# Volume per atom, formation energy and maximum zone-centre phonon frequency without LO shift of crystals of space group P4/nmm

The table covers 13 crystals of space group P4/nmm. Its columns give the volume per atom, formation energy and maximum zone-centre phonon frequency without LO shift, computed with MACE-MPA-0 in MACE. Bear in mind that the mean atomic mass is not a computed value. The formula fixes it. A calculation cannot show that a crystal can be made. Some of those listed exist only on paper.

```
crystal,volume per atom (Å³),formation energy (eV/atom),mean atomic mass (u),"max. phonon at Γ, no LO shift (cm⁻¹)"
CaTa2Pb2,25.001,0.623,163.3,168.90
AgMo,17.248,0.420,101.9,139.99
NaGaSi,20.922,-0.035,40.3,249.62
NaSnP,27.683,-0.058,57.6,249.84
PdIrGe,16.117,-0.265,123.8,269.12
TaPtGe,17.153,-0.345,149.6,214.53
TaSiAs,16.205,-0.518,94.7,340.74
TaNbN,13.160,-0.745,96.0,486.38
ScCuP2,15.043,-0.819,42.6,287.09
RbNaO,22.999,-0.878,41.5,427.01
LaSbSe2O,24.267,-1.764,86.9,439.91
KTiBiO4,14.451,-2.262,51.4,852.16
KLaGeO4,14.225,-2.465,44.9,743.23
```

Here maximum zone-centre phonon frequency without LO shift and formation energy mostly move in opposite directions. A higher maximum zone-centre phonon frequency without LO shift usually comes with a lower formation energy. NaSnP is an exception. Its maximum zone-centre phonon frequency without LO shift is higher than that of TaPtGe (249.84 cm⁻¹ against 214.53 cm⁻¹). Yet its formation energy is higher: -0.058 eV/atom against -0.345 eV/atom. The mean maximum zone-centre phonon frequency without LO shift is 615.58 cm⁻¹ for the 4 crystals that contain oxygen, and 267.36 cm⁻¹ for the rest. The highest maximum zone-centre phonon frequency without LO shift belongs to KTiBiO4, with 852.16 cm⁻¹. The lowest maximum zone-centre phonon frequency without LO shift belongs to AgMo, with 139.99 cm⁻¹.